# Calculation results for crystals that contain nitrogen, volume per atom and formation energy

This table holds calculated volume per atom and formation energy for 16 crystals that contain nitrogen. The method was N12, run in VASP 6.6.1. Mean atomic mass depends only on the formula. It is not a result of the calculations.

| crystal | volume per atom (Å³) | formation energy (eV/atom) | mean atomic mass (u) |
|---|---|---|---|
| In6Sb3PN2 (Cm) | 26.06 | 0.311 | 93 |
| GeN2 (Pa-3) | 8.38 | 0.259 | 34 |
| In6AsN5 (P31m) | 17.01 | 0.215 | 69 |
| Ga6AsN5 (P31m) | 12.69 | -0.299 | 47 |
| WMo3N4 (P-3m1) | 9.79 | -0.301 | 66 |
| AlGaInN3 (P3m1) | 12.18 | -0.402 | 42 |
| ZrWMoN3 (Imm2) | 10.99 | -0.417 | 69 |
| TaMo3N4 (P-3m1) | 9.92 | -0.488 | 66 |
| VMo3N4 (P-3m1) | 9.42 | -0.549 | 49 |
| ZrCrMoN3 (Imm2) | 10.02 | -0.574 | 47 |
| TiMo3N4 (P-3m1) | 9.63 | -0.664 | 49 |
| ZrVMoN3 (Imm2) | 10.29 | -0.672 | 47 |
| AlN (NiAs type) | 8.19 | -0.995 | 20 |
| AlN (rock salt) | 8.02 | -1.160 | 20 |
| AlN (R3m) | 10.10 | -1.252 | 20 |
| AlN (wurtzite) | 10.09 | -1.266 | 20 |

In most pairs of crystals, the one with the higher formation energy also has the higher mean atomic mass. GeN2 and TaMo3N4 break the tendency. With 0.259 eV/atom, the formation energy of GeN2 is higher than the -0.488 eV/atom of TaMo3N4. Its mean atomic mass, 34 u, is lower than the 66 u of TaMo3N4. The mean formation energy is -1.015 eV/atom for the 5 crystals that contain aluminium. It is -0.289 eV/atom for the remaining ones. In formation energy, In6Sb3PN2 leads the table with 0.311 eV/atom. AlN (wurtzite) comes last with -1.266 eV/atom.